Below are 6 crystals of three elements. For each, the Fermi velocity and volume per atom were calculated. The calculations used r2SCAN in VASP.

```
crystal     structure  mean Fermi velocity (×10⁵ m/s)  volume per atom (Å³)
GaInTe2        P4/mmm                            7.89                27.947
Ni2AuSn       Heusler                            7.11                14.431
NiAu2Sn       Heusler                            6.52                16.874
HfNi2Sn       Heusler                            4.23                15.052
ZrVC2             R3m                            2.85                13.811
AlCoNi   half-Heusler                            2.13                13.594
```

GaInTe2 has the largest volume per atom in the table, at 27.947 Å³. AlCoNi has the smallest, at 13.594 Å³. In most pairs of crystals, the one with the larger volume per atom also has the higher Fermi velocity. Check NiAu2Sn and Ni2AuSn for yourself. NiAu2Sn has the larger volume per atom (16.874 Å³, against 14.431 Å³ for Ni2AuSn), yet its Fermi velocity (6.52 ×10⁵ m/s) is lower than that of Ni2AuSn (7.11 ×10⁵ m/s).